Table: density, mean nearest-neighbour distance and formation energy, crystals of space group I4_1/a

Table of density, mean nearest-neighbour distance and formation energy, calculated with PBEsol in GPAW 26.7.0, covering 11 crystals of space group I4_1/a.

```
crystal,density (g/cm³),mean nearest-neighbour distance (Å),formation energy (eV/atom)
BiVO4,7.129,1.8425,-1.97
CaAu2O4,9.065,2.0850,-1.08
YVO4,4.871,1.8265,-3.04
HfTiO4,7.631,1.8959,-3.32
CaMoSe4,4.714,2.4379,-0.64
WPbSe4,7.031,2.4421,-0.17
ZrGeO4,6.059,1.8494,-2.65
In4Pd,8.300,2.7554,-0.23
WPbS4,5.879,2.3214,-0.39
ZrTiO4,5.314,1.8961,-3.31
In4Ag,7.867,2.8582,0.00
```

- Most crystals with a higher formation energy have a larger mean nearest-neighbour distance too, but the trend is not strict.
- BiVO4 goes against this: its formation energy is higher than that of ZrTiO4 (−1.97 eV/atom against −3.31 eV/atom), yet its mean nearest-neighbour distance of 1.8425 Å is smaller than the 1.8961 Å of ZrTiO4.
- A further case: formation energy is −3.04 eV/atom for YVO4 and −3.32 eV/atom for HfTiO4, so YVO4 has the higher formation energy. Even so, the mean nearest-neighbour distance of YVO4 (1.8265 Å) is smaller than that of HfTiO4 (1.8959 Å).
- Of all entries, In4Ag shows the largest mean nearest-neighbour distance (2.8582 Å) and YVO4 the smallest (1.8265 Å).